**Crystals of three elements: formation energy, volume per atom and band gap**

For 10 crystals of three elements, this entry gives formation energy, volume per atom and band gap as obtained from LDA calculations in VASP 6.6.1. Mean atomic masses in the table come directly from the formulas, not from the calculations.

```
crystal              formation energy (eV/atom)  volume per atom (Å³)  band gap (eV)  mean atomic mass (u)
MnPt2Se3 (P-3m1)                          -0.15                18.509          0.000                   114
TaSiAs (P4/nmm)                           -0.59                15.628          0.000                    95
GeSn4C (Imm2)                              0.60                25.114          0.000                    93
CsPbCl3 (Pnma)                            -1.68                30.211          3.020                    89
Zn5Hg3S8 (Pm)                             -0.62                20.779          0.695                    74
AlIn3O6 (R32)                             -2.28                11.342          1.928                    47
Co3Ru2Si10 (I4/mmm)                       -0.50                13.196          0.000                    44
ScGaN2 (P3m1)                             -1.31                12.461          2.310                    36
Al4P3N (Amm2)                             -0.67                17.224          0.000                    27
ScAl5N6 (R3)                              -1.74                10.770          3.743                    22
```

The band gap and the formation energy mostly move in opposite directions in this table. Compared with AlIn3O6, CsPbCl3 has a larger band gap, 3.020 eV against 1.928 eV. Even so, its formation energy of -1.68 eV/atom is higher than that of AlIn3O6, -2.28 eV/atom.

Band gaps calculated with LDA are usually smaller than measured ones. Slightly too small volumes, and hence slightly too high densities, are usual for LDA.